The table below lists the density, minimum direct gap and mean nearest-neighbour distance of 14 crystals that contain phosphorus, as calculated with PBE in CP2K 2026.2. The mean atomic mass given in the table is derived from the composition rather than from the calculations.

```
crystal               density (g/cm³)  minimum direct gap (eV)  mean nearest-neighbour distance (Å)  mean atomic mass (u)
Al2GaAs2P (P3m1)                3.697                      1.2                                 2.44                  50.8
AlIn2As2P (Cm)                  4.560                      0.4                                 2.49                  72.9
Sr2HgP2 (Ibam)                  5.171                      0.5                                 2.88                  87.6
NiSi3P4 (I-42m)                 3.128                      0.5                                 2.21                  33.4
AlGa3As2P2 (R3m)                4.161                      0.9                                 2.42                  56.0
BaLi2MgAsPO8 (P3)               3.954                      4.0                                 1.82                  29.2
Sr3P4 (Fdd2)                    3.455                      1.1                                 2.61                  55.3
Sr2ZnP2 (Ibam)                  3.928                      1.1                                 2.74                  60.5
LiZnP (half-Heusler)            3.598                      1.5                                 2.49                  34.4
Al4SbAs2P (I-42m)               3.492                      1.2                                 2.46                  51.3
AlGaSbP (Pm)                    4.091                      0.2                                 2.47                  62.4
ZnSnP2 (I-42d)                  4.343                      0.7                                 2.45                  61.5
Al3In4As4P3 (R3m)               4.298                      0.3                                 2.50                  66.6
AlPO4 (P2_1)                    2.112                      5.5                                 1.57                  20.3
```

Among the crystals in the table, Sr2HgP2 has the highest density, at 5.171 g/cm³, while AlPO4 has the lowest, at 2.112 g/cm³. A higher density is usually accompanied by a higher mean atomic mass in this table. An exception is BaLi2MgAsPO8 compared with Sr3P4. Its density is higher: 3.954 g/cm³ versus 3.455 g/cm³. Its mean atomic mass is lower: 29.2 u versus 55.3 u. Because each atom of Sr3P4 occupies 26.6 Å³, compared with 12.3 Å³ in BaLi2MgAsPO8, Sr3P4 is less dense even though its atoms are heavier. With densities of 3.954 g/cm³ and 3.928 g/cm³, BaLi2MgAsPO8 and Sr2ZnP2 are almost alike in this respect, whereas their mean atomic masses, 29.2 u and 60.5 u, are clearly apart. Calculations of this kind do not show whether all of these crystals can be made, and some of them exist only on paper.